What follows is a table of 9 crystals of the ReO3 type. The lattice parameter a and formation energy in it were calculated at the r2SCAN level with VASP 6.6.1.

| crystal | a (Å) | formation energy (eV/atom) |
|---|---|---|
| InF3 | 4.15 | -2.785 |
| SbF3 | 4.38 | -2.356 |
| MoO3 | 3.79 | -2.013 |
| ReO3 | 3.77 | -1.660 |
| AlCl3 | 4.64 | -1.448 |
| Li3N | 3.87 | -0.479 |
| Na3N | 4.70 | 0.167 |
| Cu3N | 3.79 | 0.217 |
| Au3N | 4.28 | 0.808 |

Of all the entries, InF3 has the lowest formation energy (-2.785 eV/atom), while Au3N has the highest (0.808 eV/atom). There is no clear trend linking formation energy and lattice parameter a among the entries here. The mean formation energy is 0.178 eV/atom for the 4 crystals that contain nitrogen and -2.052 eV/atom for all the others.